### Degree of spin polarisation near the Fermi level, net spin moment per atom and lattice parameter a of crystals with the rock-salt structure

For 14 crystals with the rock-salt structure we now have degree of spin polarisation near the Fermi level, net spin moment per atom and lattice parameter a, calculated at the PBE level in VASP 6.6.1. They are all in the table.

\begin{tabular}{lrrr}
\hline
crystal & degree of spin polarisation (\%) & net moment per atom (μB) & a (Å) \\
\hline
CoH & 56.9 & 0.6 & 3.700 \\
FeSi & 62.2 & 0.7 & 4.711 \\
TiTe & 66.2 & 0.7 & 5.705 \\
CrC & 52.9 & 0.7 & 4.064 \\
TmSb & 84.9 & 0.8 & 6.241 \\
NiO & 8.4 & 0.9 & 4.213 \\
ErS & 94.4 & 1.1 & 5.569 \\
CrP & 52.6 & 1.4 & 4.893 \\
CoO & 76.0 & 1.4 & 4.243 \\
FeSe & 75.0 & 1.6 & 5.156 \\
HoSe & 90.6 & 1.7 & 5.841 \\
HoS & 90.3 & 1.7 & 5.577 \\
HoAs & 97.3 & 1.9 & 5.830 \\
DyBi & 92.0 & 2.4 & 6.403 \\
\hline
\end{tabular}

On the whole, crystals with a larger lattice parameter a also have a higher degree of spin polarisation near the Fermi level, though not every pair follows this. Compare TmSb with ErS: lattice parameter a is 6.241 Å and 5.569 Å, degree of spin polarisation near the Fermi level is 84.9 % and 94.4 %. So TmSb has the larger lattice parameter a but the lower degree of spin polarisation near the Fermi level. Among the crystals, 3 contain holmium. Their mean lattice parameter a is 5.749 Å, against 4.991 Å for the remaining ones. DyBi comes out with the largest lattice parameter a, 6.403 Å. The smallest lattice parameter a belongs to CoH, at 3.700 Å. For NiO and CoO the lattice parameter a is close, 4.213 Å against 4.243 Å. The degree of spin polarisation near the Fermi level is not: 8.4 % against 76.0 %.